# Band gaps across a set of crystals of space group P-1

Using GPAW 26.7.0 with LDA, the band gaps were calculated for 7 crystals of space group P-1. The table below shows what came out. The crystal structures used here were relaxed beforehand with a different method, r2SCAN+D3(BJ). The column with the mean atomic mass is different from the others, because it depends only on the formula and not on any calculation.

```
crystal   mean atomic mass (u)  band gap (eV)
HfSnCl8                  58.08          2.397
H5C9SClO                 11.57          1.264
C4S3Br4                  42.17          1.110
Sn2SeS3                  68.76          0.959
Sn3Se2S4                 71.37          0.919
MoTe4Br                 114.38          0.762
Hf3Se2S4                 91.29          0.683
```

As a rule, crystals with a larger band gap have a lower mean atomic mass, though the rule does not hold in every case. We can see an exception when we compare HfSnCl8 with H5C9SClO. HfSnCl8 has the larger band gap (2.397 eV against 1.264 eV), and yet its mean atomic mass of 58.08 u is higher than the 11.57 u of H5C9SClO. Taking the mean band gap over the 3 crystals that contain selenium gives 0.854 eV. For the remaining crystals, the mean is 1.383 eV.